The table lists the maximum atomic spin moment and maximum gap near the Fermi level of 15 point defects in crystals that contain cadmium, calculated with LDA in CP2K 2026.2. Prior to these calculations, all structures were relaxed with PBEsol.

```
crystal     crystal structure                                                                  defect  max. spin moment of an atom (μB)  max. gap near the Fermi level (eV)
Rb2CdCl4               I4/mmm                                            Cd vacancy, cell of 34 atoms                              0.00                                3.33
MgZnCd2O4                P3m1                                            Zn vacancy, cell of 31 atoms                              0.00                                0.38
MgZnCdO3                   Cm   Mg vacancy, +1% biaxial strain in the (11-20) plane, cell of 23 atoms                              0.00                                1.04
MgZn2CdS4                P3m1  Cd vacancy, +1.5% biaxial strain in the (0001) plane, cell of 31 atoms                              0.00                                1.61
ZnGa4CdO8               F-43m                                     Zn-on-Ga antisite, cell of 28 atoms                              0.16                                1.49
Al2CdS4                   I-4                              Al vacancy (site 1 of 2), cell of 34 atoms                              0.21                                1.29
CsCdBr3              P6_3/mmc                                              Ag-doped, cell of 30 atoms                              0.25                                2.05
Zn3CdSeS3                 R3m                                              Bi-doped, cell of 32 atoms                              0.49                                1.38
CsCdF3       cubic perovskite                                              Ag-doped, cell of 35 atoms                              0.50                                2.14
Ga2CdO4                spinel                                                                 12.5% N                              0.61                                0.71
Ga3InCd2O8               R-3m                                               N-doped, cell of 28 atoms                              0.66                                0.66
CdI2                        –                                                          4.17% S, sheet                              0.69                                2.27
CdHgPI                   Pmm2                                            Hg vacancy, cell of 31 atoms                              0.77                                0.51
RbCdH2I3O                  Cc                                               N-doped, cell of 32 atoms                              0.77                                1.17
CdSO4                  Pmn2_1                                               N-doped, cell of 24 atoms                              0.81                                2.01
```

The 3 crystals that contain magnesium have a mean maximum atomic spin moment of 0.00 μB, the remaining ones a mean of 0.49 μB. The maximum atomic spin moment and the maximum gap near the Fermi level appear to be unrelated for the crystals listed here.